Crystals that contain niobium: computed mean nearest-neighbour distance, formation energy and density

Calculations with PBEsol, carried out in the unnamed code, give the mean nearest-neighbour distance, formation energy and density of the 11 crystals that contain niobium listed below.

| crystal | structure | mean nearest-neighbour distance (Å) | formation energy (eV/atom) | density (g/cm³) |
|---|---|---|---|---|
| Nb3Au | Cmmm | 2.77 | −0.115 | 11.45 |
| Nb2SnPb3O9 | P4/mmm | 2.19 | −1.836 | 8.89 |
| Nb5VAs2 | P-4m2 | 2.57 | −0.402 | 8.70 |
| NbIn | R-3m | 2.91 | 0.236 | 8.49 |
| NbC | Cmcm | 2.17 | −0.256 | 7.26 |
| Sr2NbInO6 | P4/mmm | 2.14 | −2.598 | 5.83 |
| NbVO4 | P2_1/c | 1.97 | −2.557 | 5.33 |
| TiNb2VSe8 | Cm | 2.43 | −0.638 | 5.22 |
| NbMoSi3C5 | Cm | 1.92 | 0.248 | 4.79 |
| NbWO5 | I4mm | 1.87 | −2.253 | 4.64 |
| Ca2TiNbO6 | P4/mmm | 2.09 | −3.020 | 4.38 |

Where the density is higher, the mean nearest-neighbour distance is mostly larger too. An exception to the tendency is found in Nb2SnPb3O9 and NbIn, where the density is higher for Nb2SnPb3O9 (8.89 g/cm³ versus 8.49 g/cm³) while the mean nearest-neighbour distance of Nb2SnPb3O9 is smaller (2.19 Å versus 2.91 Å).